For 9 films that contain silicon we calculated the surface energy and mean nearest-neighbour distance with PET-OMAD-S, using UPET, and the results are collected in the following table.

| crystal | crystal structure | film | surface energy (J/m²) | mean nearest-neighbour distance (Å) |
|---|---|---|---|---|
| Si2CN4(100) | Aea2 | 11.1 Å | 1.267 | 1.48 |
| TiSi3C4(11-20) | P3m1 | 7.8 Å | 2.311 | 1.85 |
| HfSiC2(11-20) | P3m1 | 10.1 Å | 1.333 | 1.91 |
| CoSi2(110) | fluorite | 9.4 Å | 1.940 | 2.28 |
| ZrCuSi2(100) | P4/nmm | 5.5 Å | 2.038 | 2.46 |
| ZrTiSi2(100) | Pmn2_1 | 5.5 Å | 2.018 | 2.49 |
| HfPdSi(010) | Pnma | 7.8 Å | 2.339 | 2.51 |
| HfMoSi(001) | Pnma | 8.1 Å | 2.573 | 2.56 |
| NbWSi2Ge2(010) | Cm | 9.8 Å | 2.316 | 2.61 |

Crystals with a higher surface energy mostly have a larger mean nearest-neighbour distance as well. TiSi3C4(11-20) and CoSi2(110) go against this. Although TiSi3C4(11-20) has the higher surface energy of the two, 2.311 J/m² against 1.940 J/m², its mean nearest-neighbour distance is smaller, 1.85 Å against 2.28 Å.